### Table of mean nearest-neighbour distance, net spin moment per atom and band gap for crystals that contain oxygen

We calculate the mean nearest-neighbour distance, net spin moment per atom and band gap of 10 crystals that contain oxygen. We use PBEsol and run the calculations in GPAW. The table below shows the results.

```
crystal    structure  mean nearest-neighbour distance (Å)  net moment per atom (μB)  band gap (eV)
LaFeSb2O6         R3                                 2.05                       0.5            1.1
BaSrMnWO6      F-43m                                 2.13                       0.5            0.0
La2FeO4       I4/mmm                                 2.13                       0.4            0.0
CrPbO4          Cmmm                                 1.95                       0.3            0.0
BaRu2PbO6   P4_2/mcm                                 2.11                       0.3            0.0
KLaFeBiO6      F-43m                                 2.10                       0.3            0.0
CaY2CrO6         R-3                                 2.01                       0.2            0.0
LaCeO3          P3m1                                 2.38                       0.2            0.0
BiVO4         P4/mmm                                 2.14                       0.2            0.0
MgZn2CuO4       P3m1                                 1.96                       0.0            0.0
```

At the top of the mean nearest-neighbour distance scale stands LaCeO3, with 2.38 Å. At the bottom stands CrPbO4, with 1.95 Å. We find no clear link between the mean nearest-neighbour distance and the band gap in these crystals. Band gaps calculated with PBEsol are usually smaller than measured ones.